This memo covers 7 point defects in crystals that contain palladium. For each one the table gives density of states near the Fermi level, maximum atomic spin moment and change in volume per atom, as calculated with PBE in VASP 6.6.1.

| crystal | crystal structure | defect | DOS within 0.4 eV of the Fermi level (states/eV per atom) | max. spin moment of an atom (μB) | change in volume (%) |
|---|---|---|---|---|---|
| Fe2Ni2PdPt3 | Cmmm | 16.7% Au | 0.976 | 3.17 | 1.0 |
| Fe4PdPt3 | Cmmm | 8.33% Ni | 0.766 | 2.94 | -1.0 |
| NiPd | P-3m1 | 8.33% Cu | 1.465 | 0.78 | -1.1 |
| FePd | R-3m | Au-doped, cell of 32 atoms | 0.966 | 2.92 | 0.5 |
| Co2Pd | I4/mmm | 20% Ni | 1.072 | 1.76 | -2.5 |
| Fe6PdPt | P4/mmm | Ni-doped, cell of 32 atoms | 1.091 | 2.73 | -1.4 |
| Fe2Pd3Pt3 | P4mm | 25% Cu | 1.009 | 3.27 | -0.4 |

Sorting by change in volume per atom mostly sorts by maximum atomic spin moment as well: crystals with a larger change in volume per atom generally show a larger maximum atomic spin moment. Fe2Ni2PdPt3 with 16.7% Au goes against this: its change in volume per atom is larger than that of Fe2Pd3Pt3 with 25% Cu (1.0 % against -0.4 %), yet its maximum atomic spin moment is smaller (3.17 μB against 3.27 μB).